**Crystals with the rock-salt structure: elastic constant C12, density and Debye temperature**

Listed here are 12 crystals with the rock-salt structure with their elastic constant C12, density and Debye temperature, all calculated with PBEsol using CP2K.

| crystal | C12 (GPa) | density (g/cm³) | elastic Debye temperature (K) |
|---|---|---|---|
| LaBi | 12 | 8.03 | 188.2 |
| PbSe | 13 | 8.04 | 203.6 |
| LaSb | 14 | 6.32 | 226.4 |
| LaAs | 21 | 6.12 | 285.9 |
| LaP | 27 | 5.21 | 331.9 |
| TiAs | 36 | 5.97 | 430.4 |
| LaN | 81 | 6.89 | 407.1 |
| YN | 85 | 5.90 | 625.0 |
| InC | 89 | 7.65 | 398.9 |
| InN | 120 | 8.35 | 496.2 |
| TiN | 132 | 5.49 | 950.4 |
| ZnO | 151 | 6.86 | 485.4 |

The highest elastic constant C12 in the table belongs to ZnO, at 151 GPa, and the lowest to LaBi, at 12 GPa. On the whole, a higher elastic constant C12 goes with a higher Debye temperature. The tendency does not hold for InC and TiAs. Here the crystal with the higher elastic constant C12, InC (89 GPa against 36 GPa), has the lower Debye temperature (398.9 K against 430.4 K). The 4 crystals that contain nitrogen have a mean elastic constant C12 of 104 GPa, against 45 GPa for the rest.